Below are calculated minimum direct gaps for 17 crystals of space group P-4m2. The method throughout is TASK, and the code is GPAW 26.7.0. Before these calculations, all structures had been relaxed with PBE. The mean atomic mass is not a calculated result. It follows directly from the formula.

\begin{tabular}{lrr}
\hline
crystal & minimum direct gap (eV) & mean atomic mass (u) \\
\hline
Ga2SbAs & 0.5 & 84.0 \\
ZnCdO2 & 1.1 & 52.4 \\
GaAlSb2 & 1.2 & 85.1 \\
GaInAsP & 1.3 & 72.6 \\
Cd2TeS & 1.7 & 96.1 \\
Ga2AsP & 2.0 & 61.3 \\
ZnCdTe2 & 2.0 & 108.2 \\
ZnCdSe2 & 2.1 & 83.9 \\
Zn2TeS & 2.2 & 72.6 \\
GaAlP2 & 2.6 & 39.7 \\
Be2TeS & 2.7 & 44.4 \\
NbAlO4 & 2.8 & 30.6 \\
ScNbO4 & 2.9 & 33.6 \\
CdZnS2 & 2.9 & 60.5 \\
Zr2HfSiO8 & 3.4 & 43.1 \\
Mg2TeS & 3.6 & 52.1 \\
GaAlN2 & 3.9 & 31.2 \\
\hline
\end{tabular}

The largest minimum direct gap belongs to GaAlN2, with 3.9 eV, and the smallest minimum direct gap to Ga2SbAs, with 0.5 eV. There is a rough trend in the table: a larger minimum direct gap mostly comes with a lower mean atomic mass. Take ZnCdSe2 (minimum direct gap 2.1 eV, mean atomic mass 83.9 u) and ZnCdO2 (minimum direct gap 1.1 eV, mean atomic mass 52.4 u). The first has the larger minimum direct gap, but its mean atomic mass is higher, which goes against the trend. Split the table in two: the 3 crystals that contain arsenic average 1.3 eV in minimum direct gap, and the rest average 2.5 eV.